# Point defects in crystals that contain nitrogen: change in volume per atom and maximum gap near the Fermi level

The table lists the change in volume per atom and maximum gap near the Fermi level of 8 point defects in crystals that contain nitrogen, calculated with PBE in VASP.

| crystal | crystal structure | defect | change in volume (%) | max. gap near the Fermi level (eV) |
|---|---|---|---|---|
| BN | wurtzite | O-doped, cell of 36 atoms | 0.70 | 5.074 |
| GaAl3N4 | P3m1 | 16.7% Si | 0.06 | 2.686 |
| Si3Ge3N8 | P-6 | 12.5% O | 3.89 | 2.072 |
| Al3Ga2N5 | R-3m | 25% Mg | 0.77 | 1.615 |
| Al4GaN5 | R3m | 20% O | 1.75 | 1.439 |
| Si3GeSn2N8 | Imm2 | Ga-doped, cell of 28 atoms | 2.19 | 1.165 |
| GaN | zinc blende | Pb-doped, cell of 32 atoms | 3.78 | 0.861 |
| Na3BN2 | P2_1/c | Ge-doped, cell of 24 atoms | 7.26 | 0.641 |

As a rule, the change in volume per atom is smaller where the maximum gap near the Fermi level is larger. Si3Ge3N8 with 12.5% O and Al4GaN5 with 20% O run against the tendency. Si3Ge3N8 with 12.5% O has the larger maximum gap near the Fermi level, 2.072 eV against 1.439 eV, yet the larger change in volume per atom, 3.89 % against 1.75 %. The 3 crystals that contain aluminium have a mean change in volume per atom of 0.86 %, the others one of 3.56 %. Of these crystals, Ge-doped Na3BN2 has the largest change in volume per atom, at 7.26 %, and GaAl3N4 with 16.7% Si the smallest change in volume per atom, at 0.06 %.